Here are electron affinity, mean nearest-neighbour distance, band gap and ionisation energy of 6 films that contain oxygen. Every number comes from a PBE calculation in the unnamed plane-wave code.

| crystal | crystal structure | film | electron affinity (eV) | mean nearest-neighbour distance (Å) | band gap (eV) | ionisation energy (eV) |
|---|---|---|---|---|---|---|
| MgCoO2(100) | Pmn2_1 | 9.8 Å | 3.65 | 1.9179 | 0.28 | 3.94 |
| In2O3(0001) | R-3c | 12.3 Å | 5.07 | 2.1109 | 1.21 | 6.28 |
| MgO(110) | rock salt | 6.0 Å | 2.77 | 2.0093 | 1.97 | 4.74 |
| Zr2SO3(010) | – | 10 Å, S at the surface | 4.69 | 2.1829 | 2.25 | 6.94 |
| SiGeO4(100) | Cmmm | 9.2 Å | 5.42 | 1.7837 | 2.35 | 7.76 |
| Y2ScAlO6(11-20) | P-6m2 | 3.5 Å | 2.36 | 1.9586 | 3.54 | 5.91 |

The ionisation energy of SiGeO4(100) is the highest in the set (7.76 eV), and that of MgCoO2(100) is the lowest (3.94 eV). There is a positive tendency between ionisation energy and electron affinity. Where the ionisation energy is higher, the electron affinity is mostly larger too. Compare Y2ScAlO6(11-20) with MgCoO2(100): ionisation energy 5.91 eV against 3.94 eV, so Y2ScAlO6(11-20) has the higher ionisation energy. Its electron affinity, 2.36 eV, is still smaller than the 3.65 eV of MgCoO2(100).